### Mean nearest-neighbour distance and minimum direct gap in films that contain iodine

Calculations with PBEsol, performed in Quantum ESPRESSO, provide the mean nearest-neighbour distance and minimum direct gap of 10 films that contain iodine, which are shown in the table.

| crystal | crystal structure | film | mean nearest-neighbour distance (Å) | minimum direct gap (eV) |
|---|---|---|---|---|
| CsBaI3(100) | Pnma | 9.1 Å | 3.45 | 3.74 |
| Rb2KI3(001) | – | 10 Å, Rb at the surface | 3.50 | 3.97 |
| Hg2AsI(11-20) | R3m | 4.5 Å | 2.60 | 2.05 |
| Cu2HgI4(101) | I-42m | 16.2 Å | 2.57 | 0.86 |
| NaI(110) | rock salt | 11.3 Å | 3.13 | 3.17 |
| Cd2PI(11-20) | R3m | 6.5 Å | 2.54 | 1.61 |
| RbI(001) | – | 8 Å, Rb at the surface | 3.56 | 3.81 |
| CaHgI2F2(11-20) | R-3m | 5.9 Å | 2.40 | 2.32 |
| PbI2(001) | rutile | 11.8 Å | 3.08 | 1.95 |
| Cu5I2Cl3(110) | – | 9 Å, I at the surface | 2.31 | 0.81 |

In this set, Rb2KI3(001) stands at the top in minimum direct gap, with 3.97 eV, and Cu5I2Cl3(110) at the bottom, with 0.81 eV. A larger mean nearest-neighbour distance usually goes together with a larger minimum direct gap in this table. A case that does not fit is that of Cu2HgI4(101) and CaHgI2F2(11-20). The mean nearest-neighbour distance is 2.57 Å for Cu2HgI4(101) and 2.40 Å for CaHgI2F2(11-20), and the minimum direct gap is 0.86 eV and 2.32 eV, so the crystal with the larger mean nearest-neighbour distance here has the smaller minimum direct gap.